# The band gap and mean nearest-neighbour distance of films that contain magnesium as calculated

This table holds calculated band gap and mean nearest-neighbour distance for 9 films that contain magnesium. I ran the calculations in SIESTA 5.4.2 at the PW91 level.

```
crystal,crystal structure,film,band gap (eV),mean nearest-neighbour distance (Å)
MgSe(11-20),wurtzite,6.3 Å,2.8,2.562
Mg2TeS(11-20),–,"9 Å, S at the surface",2.8,2.529
Lu2Mg3Sc(11-20),–,"10 Å, Sc at the surface",0.0,3.180
MgZnTe2(100),Pmn2_1,6.7 Å,2.5,2.689
MgO(001),rock salt,6.3 Å,3.7,2.124
MgTe(11-20),wurtzite,20.5 Å,2.5,2.808
CaMg2Bi2(0001),P-3m1,7.6 Å,0.6,2.970
Lu2YMg3(11-20),–,"10 Å, Y at the surface",0.0,3.226
MgZnO2(11-20),P3m1,9.9 Å,2.1,1.958
```

The mean nearest-neighbour distance of Lu2YMg3(11-20), 3.226 Å, is the largest in the table, and that of MgZnO2(11-20), 1.958 Å, is the smallest. As a rule, the mean nearest-neighbour distance falls as the band gap rises in this table, though not in every case. I note MgSe(11-20) and MgZnO2(11-20) as one departure from the rule. The band gap of MgSe(11-20) (2.8 eV) is larger than that of MgZnO2(11-20) (2.1 eV), and still its mean nearest-neighbour distance, 2.562 Å, is larger than 1.958 Å.